Here are ionisation energy, band gap and electron affinity of 8 sheets that contain selenium. Every number comes from an HSE06@PBE calculation in GPAW 26.7.0. Before these calculations, all crystal structures were relaxed with PBE.

```
crystal         ionisation energy (eV)  band gap (eV)  electron affinity (eV)
SiGeSn2Se4S4                     6.539           0.99                     5.5
Be2SnSe6O                        6.532           2.28                     4.2
SiGeSn2Se6S2                     6.374           0.90                     5.5
Bi3SbSe6                         6.096           1.20                     4.9
Bi2Se2O                          5.705           1.50                     4.2
AlInCdSe4                        5.532           1.20                     4.3
Zr2Hf2Te3Se3S2                   5.343           0.62                     4.7
Ge4TeSe3                         4.659           1.44                     3.2
```

The largest band gap in the table belongs to Be2SnSe6O (2.28 eV), the smallest to Zr2Hf2Te3Se3S2 (0.62 eV). Crystals with a larger band gap tend to have a smaller electron affinity, though not without exceptions. SiGeSn2Se4S4 goes against this: its band gap is larger than that of Zr2Hf2Te3Se3S2 (0.99 eV against 0.62 eV), yet its electron affinity is larger (5.5 eV against 4.7 eV). Mean band gap: 0.84 eV for the 3 crystals that contain sulfur, 1.52 eV for the remaining ones.